**Films with (100) faces: surface energy and minimum direct gap**

Each row of the table belongs to one of 9 films with (100) faces and gives surface energy and minimum direct gap, calculated with PBEsol in VASP.

| crystal | crystal structure | film | surface energy (J/m²) | minimum direct gap (eV) |
|---|---|---|---|---|
| K5Sr2As3(100) | I4/mmm | 5.4 Å | 0.289 | 0.40 |
| KAgTe(100) | P4/nmm | 11.8 Å | 0.297 | 0.81 |
| CuAgS(100) | Cmcm | 7.8 Å | 0.302 | 1.58 |
| RbLiSe(100) | P4/nmm | 16.0 Å | 0.377 | 2.18 |
| Al2GaAs3(100) | Imm2 | 4.0 Å | 0.638 | 1.87 |
| GaIn4As5(100) | I-4 | 9.5 Å | 0.769 | 0.86 |
| Al3Ga2As4P(100) | I-4m2 | 6.0 Å | 0.841 | 0.59 |
| BSbO4(100) | I-4 | 9.6 Å | 1.133 | 2.46 |
| Sc3Al2N5(100) | C2/m | 17.7 Å | 3.450 | 0.44 |

At the top of the range, Sc3Al2N5(100) reaches a surface energy of 3.450 J/m². At the bottom stands K5Sr2As3(100) with 0.289 J/m². Comparing the minimum direct gap with the surface energy row by row gives no clear pattern.